# Crystals that contain titanium: calculated Young's modulus, longitudinal speed of sound, transverse speed of sound and minimum optical phonon frequency

Below are calculated values of the Young's modulus, longitudinal speed of sound, transverse speed of sound and minimum optical phonon frequency for 11 crystals that contain titanium. The method is PET-OMat-S, and the program is UPET 0.3.1.

| crystal | structure | Young's modulus (GPa) | longitudinal speed of sound (km/s) | transverse speed of sound (km/s) | min. optical phonon at Γ (cm⁻¹) |
|---|---|---|---|---|---|
| Ti3Zn | Pmm2 | 62 | 5.0 | 2.06 | 76.01 |
| CaTiGa4 | P6/mmm | 80 | 4.4 | 2.41 | −39.52 |
| TiCoRuMo | Pmmm | 118 | 5.3 | 2.16 | 81.68 |
| TiVMnCu | P4mm | 124 | 5.6 | 2.56 | 153.44 |
| BaTiFe2O6 | R3 | 147 | 6.3 | 3.25 | 115.94 |
| Ti2VSiC4 | P3m1 | 171 | 8.3 | 4.10 | 108.25 |
| HfTiN2 | R3m | 211 | 6.1 | 3.20 | 139.68 |
| ZrTiSi3Ge | C2 | 211 | 6.8 | 4.11 | 133.56 |
| TiTa3Si2 | Fmm2 | 266 | 5.5 | 3.06 | 106.26 |
| TiTaN2 | P-6m2 | 382 | 6.9 | 3.76 | 175.34 |
| Ti3CN2 | C2/m | 433 | 9.7 | 5.86 | 173.09 |

The table shows a link between the two properties. A higher longitudinal speed of sound mostly comes with a higher minimum optical phonon frequency. Ti2VSiC4 does not fit the pattern when set beside TiVMnCu. Its longitudinal speed of sound is higher (8.3 km/s against 5.6 km/s). Its minimum optical phonon frequency is lower (108.25 cm⁻¹ against 153.44 cm⁻¹). Among the crystals, 3 contain nitrogen. Their mean minimum optical phonon frequency is 162.70 cm⁻¹, against 91.95 cm⁻¹ for the rest.

A negative entry in the table marks an imaginary phonon frequency. It indicates that the structure is unstable in this form.